### Worked example: the maximum atomic spin moment and maximum gap near the Fermi level of point defects in crystals that contain strontium

For 10 point defects in crystals that contain strontium, the maximum atomic spin moment and maximum gap near the Fermi level were computed with r2SCAN+D3(BJ). The program used was the unnamed code. The table summarises the results.

```
crystal     crystal structure                        defect  max. spin moment of an atom (μB)  max. gap near the Fermi level (eV)
SrRu2O6                 P-31m     F-doped, cell of 27 atoms                              1.59                                 0.2
Sr2LaRuO6                 R-3    Sc-doped, cell of 40 atoms                              1.64                                 0.7
SrTiO3                 I4/mcm     N-doped, cell of 40 atoms                              0.56                                 1.6
SrO2                     Cmcm    La-doped, cell of 36 atoms                              0.49                                 1.7
SrSc2O4                  Cmcm  Sc vacancy, cell of 41 atoms                              0.81                                 2.5
SrSiO3       cubic perovskite     H-doped, cell of 40 atoms                              0.16                                 2.6
Sr2ZrHfO6                I4/m     N-doped, cell of 30 atoms                              0.63                                 3.2
Ba3SrTa2O9             P6_3/m    Cl-doped, cell of 30 atoms                              0.18                                 3.4
SrMoO4                 I4_1/a     K-doped, cell of 48 atoms                              0.06                                 4.1
SrZrO3                   Pnma    In-doped, cell of 40 atoms                              0.13                                 4.2
```

Of the crystals in the table, In-doped SrZrO3 has the largest maximum gap near the Fermi level, 4.2 eV, and F-doped SrRu2O6 has the smallest, 0.2 eV. There is a general tendency for the maximum gap near the Fermi level to be smaller where the maximum atomic spin moment is larger. Not every crystal fits this picture. For the Sc vacancy in SrSc2O4 the maximum atomic spin moment is 0.81 μB, which is larger than the 0.56 μB of N-doped SrTiO3, but for N-doped SrTiO3 the maximum gap near the Fermi level is 1.6 eV, and that of the Sc vacancy in SrSc2O4, 2.5 eV, is larger. One more exception can be observed. Here N-doped Sr2ZrHfO6 shows a larger maximum atomic spin moment than La-doped SrO2, with 0.63 μB against 0.49 μB, while the maximum gap near the Fermi level of N-doped Sr2ZrHfO6 (3.2 eV) is larger than that of La-doped SrO2 (1.7 eV).